Calculated defect formation energy and maximum gap near the Fermi level of point defects in crystals that contain scandium

Below are 17 point defects in crystals that contain scandium with their defect formation energy and maximum gap near the Fermi level. All values were calculated with PBEsol using Quantum ESPRESSO.

```
crystal	crystal structure	defect	defect formation energy (eV)	max. gap near the Fermi level (eV)
Sc3Al2N5	C2/m	N vacancy (next to 1 Al and 5 Sc), cell of 29 atoms	3.83	0.29
Sc2InN3	C2/m	N vacancy (next to 2 In and 4 Sc), cell of 35 atoms	2.61	0.56
ScInN2	P3m1	In interstitial, cell of 37 atoms	5.46	0.68
YSc2InN4	Pmmm	Ar interstitial, cell of 33 atoms	9.08	0.77
Sc3InN4	Cmmm	In vacancy, cell of 31 atoms	4.89	0.80
Sc4S3O3	R32	Sc interstitial, cell of 31 atoms	-0.71	0.81
ScGaIn2N4	P3m1	H interstitial, cell of 33 atoms	1.13	0.86
ScGa2InO6	P3m1	O vacancy (next to 1 Ga and 3 In), cell of 29 atoms	4.29	0.96
Sc3In2N5	R-3m	Sc-on-In antisite, cell of 30 atoms	-4.41	1.10
Y2ScAlO6	P-6m2	O vacancy (next to 3 Sc), cell of 29 atoms	6.35	1.62
ScNb2InO8	P2	F interstitial, cell of 25 atoms	0.55	1.79
ScGaN2	P3m1	O interstitial, cell of 37 atoms	-0.46	1.91
ScAl3N4	Pm-3m	Al vacancy, cell of 31 atoms	7.00	2.11
ScGaO3	P6_3/mmc	Sc-on-Ga antisite, cell of 30 atoms	-4.80	2.45
ScInO3	R32	In vacancy, cell of 39 atoms	8.41	2.72
ScNbSi2O8	I-4m2	Nb-on-Si antisite (site 1 of 2), cell of 36 atoms	3.06	2.80
YScO3	R3c	Y vacancy, cell of 29 atoms	13.46	3.90
```

At 13.46 eV, the defect formation energy of the Y vacancy in YScO3 is the highest defect formation energy here. The lowest defect formation energy is that of the Sc-on-Ga antisite in ScGaO3, at -4.80 eV. In this table, the defect formation energy and the maximum gap near the Fermi level don't seem to be related in any clear way. The mean defect formation energy is 9.63 eV across the 3 crystals that contain yttrium, compared with 2.20 eV across the others.

Each defect is neutral, and its energy assumes atoms are exchanged with the pure elements.